**Maximum atomic spin moment and formation energy across crystals that contain oxygen**

Below are maximum atomic spin moment and formation energy of 15 crystals that contain oxygen, calculated with PBE+U using VASP 6.6.1.

```
crystal	max. spin moment of an atom (μB)	formation energy (eV/atom)
V4Pb3O13 (R3m)	0.00	-2.08
Cd3CoNiO6 (R-3c)	1.44	-1.15
NaVGe3O8 (P-1)	1.87	-2.17
SrCdNi4O8 (Imm2)	1.99	-1.21
Ca3NiO4F (I4/mcm)	2.04	-2.74
Ba4CrMo2O12 (R-3m)	2.12	-2.69
LiLuCr3O8 (P3m1)	2.22	-2.47
V2PO5 (C2/c)	2.45	-2.61
CdCo2SiO5 (P4/nmm)	2.73	-1.88
VCr3Tl2O8 (R-3m)	3.07	-1.92
Mn7PbO12 (Im-3)	4.01	-1.92
RbFeAgO2 (Cccm)	4.05	-1.08
RbTiFeO4 (Imm2)	4.18	-2.57
KMnTlO2 (Ama2)	4.46	-1.34
KNaMn2O3 (P2_12_12_1)	4.51	-1.77
```

RbFeAgO2 has the highest formation energy (-1.08 eV/atom), Ca3NiO4F the lowest (-2.74 eV/atom). I see no consistent link between the maximum atomic spin moment and the formation energy in these data.

Whether every crystal here can actually be made is not something these calculations tell you. Some are purely hypothetical.